### Computed band gaps across crystals that contain silicon

Below are 11 crystals that contain silicon with their band gaps, as calculated in VASP with HSE06. We relaxed the structures with r2SCAN first and then ran the calculations on them. Keep in mind that the mean atomic mass is worked out from the formula alone.

| crystal | structure | band gap (eV) | mean atomic mass (u) |
|---|---|---|---|
| SiC | zinc blende | 2.3 | 20.0 |
| Si7GeC8 | F-43m | 2.3 | 22.8 |
| Si3SnO8 | C2/m | 5.4 | 27.6 |
| Si2GeSnO8 | Pm | 4.3 | 31.3 |
| Sr2SiO4 | I4/mmm | 5.8 | 38.2 |
| Si3Ge | P3m1 | 0.9 | 39.2 |
| FeSi | P2_13 | 1.5 | 42.0 |
| Si5Sn | P2_1/m | 0.8 | 43.2 |
| SiSnP2 | I-42d | 0.0 | 52.2 |
| Co3IrSi4 | R3 | 0.0 | 60.2 |
| Sr3SiO | Pm-3m | 0.3 | 61.4 |

There is a rough trend that the band gap is smaller where the mean atomic mass is higher. The trend breaks for Sr2SiO4 and SiC. Sr2SiO4 has a mean atomic mass of 38.2 u and SiC one of 20.0 u, yet the band gap is 5.8 eV for Sr2SiO4 and 2.3 eV for SiC, so larger for Sr2SiO4.